Crystals of space group Pmm2 that contain sulfur: lattice parameter a, formation energy and density

The 9 crystals of space group Pmm2 that contain sulfur in the following table were each treated with PBEsol in VASP, and the table shows the calculated lattice parameter a, formation energy and density.

| crystal | a (Å) | formation energy (eV/atom) | density (g/cm³) |
|---|---|---|---|
| K2Ga2TeSO2 | 3.308 | −1.12 | 3.734 |
| KVSO | 3.382 | −1.37 | 2.783 |
| K2Al2TeSO2 | 3.251 | −1.49 | 3.048 |
| GaCuSeS | 3.780 | −0.52 | 5.115 |
| KYSO | 3.726 | −2.10 | 2.792 |
| Ta2S5 | 4.654 | −0.64 | 5.621 |
| Hg4Te3S | 4.501 | −0.14 | 7.863 |
| HgSnTeS | 4.350 | −0.18 | 7.369 |
| K2In2TeSO2 | 3.574 | −1.02 | 3.954 |

At the top of the range for formation energy is Hg4Te3S, with −0.14 eV/atom. At the bottom is KYSO, with −2.10 eV/atom. If the crystals are compared in pairs, the one with the higher density usually also has the higher formation energy. The trend does not hold everywhere. Compare K2Al2TeSO2 and KVSO, with a density of 3.048 g/cm³ and 2.783 g/cm³ respectively. Although K2Al2TeSO2 has the higher density, its formation energy of −1.49 eV/atom is lower than the −1.37 eV/atom found for KVSO. The formation energy increases steadily along the series K2Al2TeSO2 −1.49 eV/atom, K2Ga2TeSO2 −1.12 eV/atom, K2In2TeSO2 −1.02 eV/atom, in which a single element is replaced by the next one down its group. The 5 crystals that contain potassium have a mean formation energy of −1.42 eV/atom, compared with −0.37 eV/atom for the others.